Table: surface energy and mean nearest-neighbour distance, films that contain tin

The table lists surface energy and mean nearest-neighbour distance for 16 films that contain tin, all calculated with PET-OMat-S in UPET.

| crystal | crystal structure | film | surface energy (J/m²) | mean nearest-neighbour distance (Å) |
|---|---|---|---|---|
| CuPtSn2(010) | Pnnm | 10.5 Å | 0.79 | 2.642 |
| SnSe(110) | rock salt | 6.4 Å | 0.46 | 2.943 |
| Hf4ZnSn(010) | C2/m | 3.6 Å | 1.62 | 2.845 |
| Si3Ge3SnC(010) | Cm | 3.8 Å | 0.68 | 2.137 |
| Li2AgSn2(001) | I4_1/amd | 14.9 Å | 0.88 | 2.779 |
| Ti3Sn2Sb2(110) | C2/m | 8.0 Å | 0.75 | 2.780 |
| Si2GeSnC2(100) | Imm2 | 6.2 Å | 1.45 | 2.018 |
| PtSn4(110) | Ccce | 11.2 Å | 0.52 | 2.747 |
| SnPb4S5(11-20) | R-3m | 6.3 Å | 0.48 | 2.696 |
| Sn2SeS3(110) | Imm2 | 15.7 Å | 0.26 | 2.591 |
| Cu3AuSn4(010) | C2/m | 10.7 Å | 0.74 | 2.628 |
| VRh2Sn(100) | I4/mmm | 8.0 Å | 1.73 | 2.639 |
| Cu3Sn(100) | Pmmn | 6.4 Å | 0.96 | 2.621 |
| Sn2Pb3S5(010) | C2/m | 8.8 Å | 0.22 | 2.859 |
| CuAuSn2(11-20) | P-3m1 | 8.6 Å | 0.69 | 2.671 |
| PbSnS2(010) | Amm2 | 4.1 Å | 0.15 | 2.645 |

No clear trend links the mean nearest-neighbour distance to the surface energy here. Although Si3Ge3SnC(010) and CuAuSn2(11-20) are close in surface energy, at 0.68 J/m² and 0.69 J/m², their mean nearest-neighbour distances of 2.137 Å and 2.671 Å are well apart. Of all entries, VRh2Sn(100) shows the highest surface energy (1.73 J/m²) and PbSnS2(010) the lowest (0.15 J/m²). The 4 crystals that contain sulfur have a mean surface energy of 0.28 J/m², the others one of 0.94 J/m².